## Results for crystals of space group P3m1 that contain tin: bulk modulus, shear modulus and elastic constant C13

The table below lists the bulk modulus, shear modulus and elastic constant C13 of 12 crystals of space group P3m1 that contain tin, all calculated with PET-MAD-S 1.6 in UPET 0.3.1.

```
crystal     bulk modulus (GPa)  shear modulus (GPa)  C13 (GPa)
Si7SnC8                 197.08               155.69      59.64
Si4Ge2SnC3              118.74                63.20      71.73
Hf2GeSnC2               113.31                36.14      93.63
CuAuPdSn2                94.51                18.92      63.78
CuPdSnSb                 87.85                31.45      62.30
AuPdSnSb                 75.68                16.11      61.63
InAg9SnBi                71.48                16.48      57.90
AgPdSnSb                 71.29                12.79      52.87
Ge4SnC                   68.79                33.71      45.36
Si4Ge7Sn                 68.42                41.39      29.37
InAgAuSn                 65.67                11.10      47.09
MgSnTeSe                 30.24                 5.23      16.34
```

On the whole, the elastic constant C13 and the bulk modulus go up together: a higher elastic constant C13 tends to come with a higher bulk modulus. CuAuPdSn2 and Si7SnC8 do not follow this. The elastic constant C13 of CuAuPdSn2 is higher (63.78 GPa versus 59.64 GPa), but its bulk modulus of 94.51 GPa is lower than the 197.08 GPa of Si7SnC8. In the series CuPdSnSb 87.85 GPa, AgPdSnSb 71.29 GPa, AuPdSnSb 75.68 GPa, only one element changes, moving down a group, but the bulk modulus neither rises nor falls all the way.